GPAW was used with r2SCAN to calculate the density and mean nearest-neighbour distance of 16 crystals of four elements. The table gives the results. The mean atomic mass is not a calculated result. It follows from the formula.

```
crystal     structure  mean atomic mass (u)  density (g/cm³)  mean nearest-neighbour distance (Å)
Ba2ZrTiO6        P4mm                    51            6.049                                 2.15
ZnCdSn2O6          R3                    51            7.007                                 2.05
LaLuAl2O6         R32                    46            7.327                                 1.98
Ta2V2Si7Ge       Imm2                    61            7.277                                 2.63
ZrTaZnPt         P4mm                   133           12.714                                 2.80
Ba2CoMoO6       Fm-3m                    53            6.640                                 2.13
Be3InBi2P       P-6m2                    84            6.403                                 2.45
Hf2TiTaSi4       Pmmm                    87            8.885                                 2.62
Cs2PdI2Br4     I4/mmm                   105            4.741                                 2.86
Cu2ZnSnSe4      I-42m                    78            5.628                                 2.44
YScIn2N4         P4mm                    52            6.769                                 2.27
Al6Ga2As7P         Cm                    54            3.929                                 2.44
AlCo2SiGe2      P-4m2                    53            6.280                                 2.39
TaWMoN3            R3                    84           13.565                                 2.18
Rb2GaAuCl6      Fm-3m                    65            4.118                                 2.66
BaSrCd4As4      P-3m1                    97            6.041                                 2.84
```

The mean nearest-neighbour distance ranges from 1.98 Å for LaLuAl2O6 to 2.86 Å for Cs2PdI2Br4. The mean atomic mass tends to follow the mean nearest-neighbour distance. It is mostly higher where the mean nearest-neighbour distance is larger. Ta2V2Si7Ge is an exception. Its mean nearest-neighbour distance is larger than that of TaWMoN3, 2.63 Å against 2.18 Å. Yet its mean atomic mass is lower, 61 u against 84 u.